# Results for crystals of space group C2: formation energy and band gap

We calculated the formation energy and band gap of 10 crystals of space group C2 with PBE, using VASP 6.6.1. The results are collected in the table.

```
crystal       formation energy (eV/atom)  band gap (eV)
Cd4Bi6ICl                        -0.1647           0.25
Ge2Se3S                          -0.2678           1.74
HfSi2SnO8                        -2.5605           3.38
K6TaNbS16                        -0.7983           0.68
Si4Ge6SnPb                        0.1266           0.00
AlIn3Ag4Te8                      -0.3037           0.26
Zn2GeO3                          -1.2598           1.98
Cu3Pd7                           -0.0378           0.00
ScAlGa2In4N8                     -0.4057           1.09
Ga2AsP                           -0.3773           0.82
```

The formation energy ranged from -2.5605 eV/atom for HfSi2SnO8 to 0.1266 eV/atom for Si4Ge6SnPb. There was a general trend in the table for the formation energy to be lower when the band gap was larger. The trend did not hold for Ge2Se3S and K6TaNbS16: Ge2Se3S had the larger band gap (1.74 eV, against 0.68 eV for K6TaNbS16), but its formation energy, -0.2678 eV/atom, was higher than that of K6TaNbS16, -0.7983 eV/atom.